### Results for crystals of space group Pmm2 that contain tellurium, density, volume per atom and band gap

What follows is a table of density, volume per atom and band gap for 8 crystals of space group Pmm2 that contain tellurium, computed with r2SCAN in GPAW 26.7.0. Mean atomic masses are taken from the formulas rather than calculated. Keep in mind that some of these crystals exist only on paper, and calculations of this kind cannot tell whether each one can be made.

| crystal | density (g/cm³) | mean atomic mass (u) | volume per atom (Å³) | band gap (eV) |
|---|---|---|---|---|
| SnPbTe2 | 7.11 | 145 | 33.924 | 0.35 |
| Cd2Hg2Te2SeS | 6.59 | 124 | 31.233 | 0.19 |
| MgHgTeSe | 5.75 | 108 | 31.176 | 0.89 |
| MgCdTeSe | 4.63 | 86 | 30.767 | 1.70 |
| CdHgTeS | 6.47 | 118 | 30.305 | 0.21 |
| Mg2ZnHgTe3S | 5.08 | 91 | 29.806 | 1.07 |
| HgSnTeSe | 7.53 | 131 | 28.988 | 0.00 |
| MgZnTeSe | 4.46 | 74 | 27.595 | 1.83 |

The largest band gap in the table belongs to MgZnTeSe at 1.83 eV, and the smallest to HgSnTeSe at 0.00 eV. By and large, the band gap is smaller for crystals whose density is higher. An exception shows up with SnPbTe2, whose density of 7.11 g/cm³ is higher than that of Cd2Hg2Te2SeS (6.59 g/cm³). Its band gap, 0.35 eV, is nonetheless larger than the 0.19 eV of Cd2Hg2Te2SeS. The 4 crystals that contain magnesium have a mean band gap of 1.37 eV, the others one of 0.19 eV.